This table covers 17 crystals of two elements. Their density of states near the Fermi level and Fermi velocity were obtained from calculations with revPBE in SIESTA 5.4.2. Before these calculations, the structures had been relaxed using PBEsol. Mean atomic masses in the table follow from the formulas and are not outputs of the calculations.

| crystal | DOS within 0.2 eV of the Fermi level (states/eV per atom) | mean atomic mass (u) | mean Fermi velocity (×10⁵ m/s) |
|---|---|---|---|
| TiAl3 (I4/mmm) | 0.433 | 32 | 4.6 |
| TaAg3 (Cu3Au type) | 1.782 | 126 | 2.2 |
| TiGa (P4/mmm) | 0.691 | 59 | 4.3 |
| NiB (Cmcm) | 0.288 | 35 | 4.7 |
| TiRu3 (I4/mmm) | 1.193 | 88 | 3.5 |
| NiSi2 (fluorite) | 0.291 | 38 | 6.7 |
| LaZn (CsCl type) | 0.954 | 102 | 4.5 |
| TiGa3 (I4/mmm) | 0.353 | 64 | 5.6 |
| TiSi (Cmmm) | 0.564 | 38 | 4.7 |
| NiPt (CsCl type) | 1.610 | 127 | 3.3 |
| PdSb (NiAs type) | 0.450 | 114 | 7.9 |
| IrMo (R-3m) | 0.795 | 144 | 6.4 |
| MgCu3 (R-3m) | 0.286 | 54 | 10.3 |
| NiAg3 (P-6m2) | 0.582 | 96 | 5.3 |
| TaW3 (Cu3Au type) | 1.362 | 183 | 3.6 |
| CrNi3 (I4/mmm) | 0.940 | 57 | 2.5 |
| Be3Sn (P-6m2) | 0.455 | 36 | 7.2 |

The density of states near the Fermi level is highest for TaAg3, with 1.782 states/eV per atom, and lowest for MgCu3, with 0.286 states/eV per atom. As the density of states near the Fermi level increases, the Fermi velocity tends to decrease. Take IrMo and TiAl3. The density of states near the Fermi level of IrMo is higher, 0.795 states/eV per atom against 0.433 states/eV per atom, but its Fermi velocity, 6.4 ×10⁵ m/s, is higher than that of TiAl3, 4.6 ×10⁵ m/s. NiB and MgCu3 have nearly the same density of states near the Fermi level (0.288 states/eV per atom and 0.286 states/eV per atom) but clearly different values of the Fermi velocity, at 4.7 ×10⁵ m/s and 10.3 ×10⁵ m/s.